Computed mean nearest-neighbour distance, elastic constant C33 and Debye temperature for crystals of two elements

Below are calculated values for 12 crystals of two elements. The table gives the mean nearest-neighbour distance, elastic constant C33 and Debye temperature, computed with optB88-vdW in SIESTA. The mean atomic mass comes from the formula, not from the calculations.

\begin{tabular}{lrrrrr}
\hline
crystal & structure & mean nearest-neighbour distance (Å) & C33 (GPa) & mean atomic mass (u) & elastic Debye temperature (K) \\
\hline
SiO2 & P4\_2/mnm & 1.785 & 668 & 20.0 & 1121 \\
TiO2 & P4\_2/mnm & 1.961 & 477 & 26.6 & 752 \\
GeO2 & P4\_2/mnm & 1.921 & 453 & 34.9 & 652 \\
IrPb & P6/mmm & 2.865 & 204 & 199.7 & 202 \\
GaF3 & R-3c & 1.927 & 148 & 31.7 & 472 \\
ZnSe & R3m & 2.472 & 119 & 72.2 & 261 \\
TaTe4 & P4/mcc & 2.934 & 93 & 138.3 & 186 \\
InF3 & R-3c & 2.109 & 83 & 43.0 & 293 \\
HgTe & wurtzite & 2.872 & 72 & 164.1 & 116 \\
CdTe & wurtzite & 2.871 & 65 & 120.0 & 140 \\
HgTe & P3\_121 & 2.816 & 63 & 164.1 & 153 \\
Na2Zn & I4/mcm & 2.950 & 50 & 37.1 & 255 \\
\hline
\end{tabular}

The Debye temperature and the elastic constant C33 tend to rise together. A higher Debye temperature usually comes with a higher elastic constant C33. An exception to the trend: InF3 has a higher Debye temperature than IrPb (293 K against 202 K), but a lower elastic constant C33 (83 GPa against 204 GPa). At the top of the range in elastic constant C33 is SiO2, with 668 GPa. At the bottom is Na2Zn, with 50 GPa.